## Results for crystals of space group R3m that contain sulfur: band gaps

The table lists the band gaps of 14 crystals of space group R3m that contain sulfur, which I calculated with rSCAN in VASP. The crystal structures had been relaxed with PBEsol before these calculations. Unlike the other columns, the mean atomic mass follows directly from the formula.

| crystal | band gap (eV) | mean atomic mass (u) |
|---|---|---|
| CdHgSeS | 0.2 | 106.0 |
| Zn5Se2S3 | 2.2 | 58.1 |
| Hf4SeS7 | 0.7 | 84.8 |
| MgPbSeS | 1.1 | 85.6 |
| MgZn4Se2S3 | 2.3 | 54.0 |
| MgCdSeS | 1.9 | 61.9 |
| Sn4Te3SeS4 | 0.0 | 88.7 |
| Cd5Te2SeS2 | 0.3 | 96.0 |
| Pt4Te3SeS4 | 0.7 | 114.2 |
| Mg2Zn2CdS5 | 2.3 | 45.2 |
| Hg7Se2S5 | 0.0 | 123.0 |
| Sn4SeS7 | 1.2 | 64.9 |
| CdHgS2 | 0.5 | 94.3 |
| Cd7Se2S5 | 1.1 | 78.9 |

- In general, where the mean atomic mass is higher, the band gap tends to be smaller.
- Pt4Te3SeS4 and Sn4Te3SeS4 go against this. Pt4Te3SeS4 has the higher mean atomic mass of the two (114.2 u against 88.7 u), but its band gap of 0.7 eV is larger than the 0.0 eV of Sn4Te3SeS4.
- The mean band gap is 2.3 eV for the 3 crystals that contain zinc and 0.7 eV for the remaining ones.